## Table of effective electron mass and band gap for crystals that contain indium

Below are the effective electron mass and band gap of 6 crystals that contain indium. They were calculated, not measured. The method was PBE, and the program was GPAW. Mean atomic masses come from the formulas alone. No calculation was needed for them.

```
crystal,mean atomic mass (u),electron mass (mₑ),band gap (eV)
AlGaInN3 (P3m1),42,0.12,0.70
InFeO3 (R32),44,1.61,0.89
Cs2NaInF6 (Fm-3m),52,0.57,5.37
AlInAg2O4 (P-1),53,0.36,0.79
Sr2NbInN4 (C2/m),55,0.36,0.48
GaInAg2S4 (I-4),66,0.11,0.61
```

The largest band gap in the table belongs to Cs2NaInF6, with 5.37 eV. The smallest belongs to Sr2NbInN4, with 0.48 eV. In most pairs of crystals, the one with the larger effective electron mass also has the larger band gap. Sr2NbInN4 and AlGaInN3 go against this tendency. Sr2NbInN4 has the larger effective electron mass, 0.36 mₑ against 0.12 mₑ. Yet its band gap is smaller, 0.48 eV against 0.70 eV. With PBE, calculated band gaps tend to fall short of measured ones.